**Calculated maximum atomic spin moment, distance to the site's neighbours and gap between filled and empty levels across point defects in crystals that contain oxygen**

Using the unnamed code with PBEsol, we calculated the maximum atomic spin moment, distance to the site's neighbours and gap between filled and empty levels of 9 point defects in crystals that contain oxygen, and the results are collected in the table.

| crystal | crystal structure | defect | max. spin moment of an atom (μB) | mean distance to neighbours (Å) | gap between filled and empty levels (eV) |
|---|---|---|---|---|---|
| TaInO4 | P2/c | 25% Zn | 0.1 | 2.11 | 0.000 |
| CaMoO4 | I4_1/a | Ta-doped, cell of 48 atoms | 0.1 | 1.87 | 0.000 |
| Ba2LaTaO6 | R-3 | Ti-doped, cell of 40 atoms | 0.1 | 1.97 | 0.000 |
| MgSiO3 | C2/c | 12.5% Sb | 0.2 | 1.99 | 0.270 |
| KZn2BBr2O3 | R32 | Sb-doped, cell of 63 atoms | 0.2 | 2.24 | 0.000 |
| MgHfTiO5 | Amm2 | Ta-doped, cell of 48 atoms | 0.2 | 1.99 | 0.138 |
| YAlO3 | R32 | 4.17% N | 0.5 | 2.09 | 0.573 |
| Mg2ZrO4 | I-42d | 3.12% N | 0.6 | 2.06 | 1.187 |
| ZrO2 | P2_1/c | Mo-doped, cell of 24 atoms | 1.1 | 2.10 | 0.903 |

Across the table, maximum atomic spin moment mostly increases along with gap between filled and empty levels, so a larger gap between filled and empty levels tends to mean a larger maximum atomic spin moment. Mg2ZrO4 with 3.12% N and Mo-doped ZrO2 run against this tendency: Mg2ZrO4 with 3.12% N has the larger gap between filled and empty levels of the two (1.187 eV against 0.903 eV), yet its maximum atomic spin moment is smaller (0.6 μB against 1.1 μB).